Calculations with WC in FLEUR provide the density of states near the Fermi level and net spin moment per atom of 9 films that contain iron, which are set out in the table below. The calculations start from crystal structures that had already been relaxed with PBEsol.

```
crystal       crystal structure                     film  DOS within 0.2 eV of the Fermi level (states/eV per atom)  net moment per atom (μB)
FeCo(110)             CsCl type                   11.9 Å                                                       0.66                      2.22
MnFeCo2(110)                  –   8 Å, Mn at the surface                                                       0.81                      2.27
FeRh(110)             CsCl type                   12.6 Å                                                       0.94                      2.10
CrFe2(10-10)                  –  10 Å, Fe at the surface                                                       1.08                      1.29
MnFe2(001)                 Fmmm                   17.9 Å                                                       1.21                      1.66
Fe2NiPt(110)               Pmmm                    4.2 Å                                                       1.15                      1.78
Fe3Ni(010)                 Cmmm                    7.8 Å                                                       1.00                      2.10
FePt(110)                     –   8 Å, Fe at the surface                                                       1.11                      1.68
Fe2CoNi(100)               Pmma                    5.3 Å                                                       1.19                      1.99
```

In most cases, a crystal whose density of states near the Fermi level is higher than that of another has the smaller net spin moment per atom of the two, though some pairs depart from this pattern. An exception can be seen in Fe2CoNi(100) compared with CrFe2(10-10), since Fe2CoNi(100) has a higher density of states near the Fermi level (1.19 states/eV per atom as opposed to 1.08 states/eV per atom) but a larger net spin moment per atom (1.99 μB as opposed to 1.29 μB). For the 3 crystals that contain cobalt, the net spin moment per atom averages 2.16 μB, whereas for the remaining crystals it averages 1.77 μB. Within this set, MnFeCo2(110) has the largest net spin moment per atom, at 2.27 μB, whereas CrFe2(10-10) has the smallest net spin moment per atom, at 1.29 μB.